## Densities of states near the Fermi level for a set of crystals of two elements

The table lists the densities of states near the Fermi level of 11 crystals of two elements, calculated with LDA in GPAW. Before these calculations, the structures had been relaxed with PBEsol. The mean atomic mass is simply worked out from the formula, not obtained from the calculations.

| crystal | structure | mean atomic mass (u) | DOS within 0.2 eV of the Fermi level (states/eV per atom) |
|---|---|---|---|
| NiAs2 | Pnnm | 70 | 0.41 |
| FePd | NiAs type | 81 | 0.77 |
| InSe | wurtzite | 97 | 0.40 |
| AuSn4 | Ccce | 134 | 0.44 |
| AlSb | P4/mmm | 74 | 0.53 |
| Mn3Ir | P6_3/mmc | 89 | 1.05 |
| Ge5Pb3 | P3m1 | 123 | 0.35 |
| MoP | P6_3/mmc | 63 | 0.44 |
| InBi | CsCl type | 162 | 0.58 |
| MgBe3 | P-6m2 | 13 | 0.11 |
| Ga3Ag2 | P-3m1 | 85 | 0.39 |

Of the crystals in the table, Mn3Ir has the highest density of states near the Fermi level (1.05 states/eV per atom) and MgBe3 has the lowest density of states near the Fermi level (0.11 states/eV per atom). Comparing the mean atomic mass with the density of states near the Fermi level, no clear pattern appears in these data.